This section reports the minimum optical phonon frequency, c-axis Drude plasma energy and maximum zone-centre phonon frequency without LO shift of 16 crystals that contain nickel. The values were computed at the PBEsol level using the unnamed code.

```
crystal    structure  min. optical phonon at Γ (cm⁻¹)  c-axis Drude plasma energy (eV)  max. phonon at Γ, no LO shift (cm⁻¹)
NiTe       NiAs type                             99.7                             6.73                                216.13
NiAuSn4       P4/mmm                             59.8                             6.60                                160.85
In2Ni3Sb      P6/mmm                             59.9                             6.56                                255.54
InNi3Sn2      P6/mmm                             83.0                             6.35                                253.60
In2Ni3Au      P6/mmm                             28.9                             6.12                                247.24
NiPdSi4       P4/mmm                            106.2                             5.84                                368.46
Al3NiAg2      P4/mmm                             67.2                             5.65                                341.25
InNi2Cu       P4/mmm                            125.9                             5.42                                249.99
CoNiSi4       P4/mmm                            184.8                             5.30                                432.63
Al3NiCu         P3m1                            166.5                             4.99                                386.00
AlNi2Cu       P4/mmm                            185.7                             4.79                                331.03
CoNiSn2       P4/mmm                             65.7                             4.32                                187.17
Al3CoNiRh       P4mm                            136.7                             4.07                                396.87
BaZn2Ni          R3m                             45.6                             3.34                                222.29
NiRuGe        P4/nmm                             93.3                             2.91                                285.76
BaNiCu2          R3m                             44.8                             2.72                                247.06
```

The c-axis Drude plasma energy ranges from 2.72 eV for BaNiCu2 to 6.73 eV for NiTe. The c-axis Drude plasma energy and the maximum zone-centre phonon frequency without LO shift appear to vary independently of each other within this set. Averaged over the 4 crystals that contain indium, the c-axis Drude plasma energy is 6.11 eV. The remaining crystals average 4.77 eV.